The following table holds the minimum direct gap, ionisation energy and mean nearest-neighbour distance of 14 films that contain oxygen. The values come from calculations in the unnamed plane-wave code with r2SCAN.

| crystal | crystal structure | film | minimum direct gap (eV) | ionisation energy (eV) | mean nearest-neighbour distance (Å) |
|---|---|---|---|---|---|
| CO2(001) | P4_12_12 | 7.1 Å | 6.299 | 9.46 | 1.32 |
| GeO2(100) | rutile | 17.7 Å | 2.735 | 8.71 | 1.86 |
| BeO(110) | P4_2/mnm | 11.4 Å | 6.123 | 7.45 | 1.58 |
| LiNbO3(11-20) | R3c | 5.2 Å | 3.918 | 7.08 | 1.87 |
| ZrGeO4(100) | C2/m | 16.9 Å | 4.388 | 7.00 | 1.85 |
| ZnGeO3(100) | Pnma | 10.1 Å | 2.221 | 6.92 | 1.87 |
| HfCdO3(11-20) | R3c | 11.0 Å | 2.789 | 6.55 | 2.05 |
| Sr2ScBiO6(11-20) | R-3 | 11.6 Å | 1.637 | 6.19 | 2.12 |
| Ca2SnO4(100) | Pbam | 8.6 Å | 2.182 | 5.79 | 2.12 |
| Na3VO4(100) | I-42m | 10.0 Å | 3.301 | 5.56 | 1.90 |
| Cd2SiO4(010) | Pbam | 14.6 Å | 1.107 | 5.30 | 1.92 |
| ZnCdO2(110) | P4/mmm | 11.5 Å | 1.933 | 4.59 | 2.18 |
| Th2CeO6(001) | Immm | 5.8 Å | 1.761 | 4.25 | 2.33 |
| BaSrO2(11-20) | R-3m | 5.7 Å | 1.387 | 2.68 | 2.54 |

As a tendency, the crystals with the higher ionisation energies have the smaller mean nearest-neighbour distances. Compared with Cd2SiO4(010), Sr2ScBiO6(11-20) has a higher ionisation energy (6.19 eV against 5.30 eV) but a mean nearest-neighbour distance that is larger (2.12 Å against 1.92 Å). This pair runs against the tendency. The comparison of HfCdO3(11-20) with Na3VO4(100) gives a further exception. Although the ionisation energy of HfCdO3(11-20) is higher (6.55 eV against 5.56 eV), its mean nearest-neighbour distance is larger than that of Na3VO4(100) (2.05 Å against 1.90 Å). The mean ionisation energy is 7.54 eV among the 3 crystals that contain germanium and 5.90 eV among the others.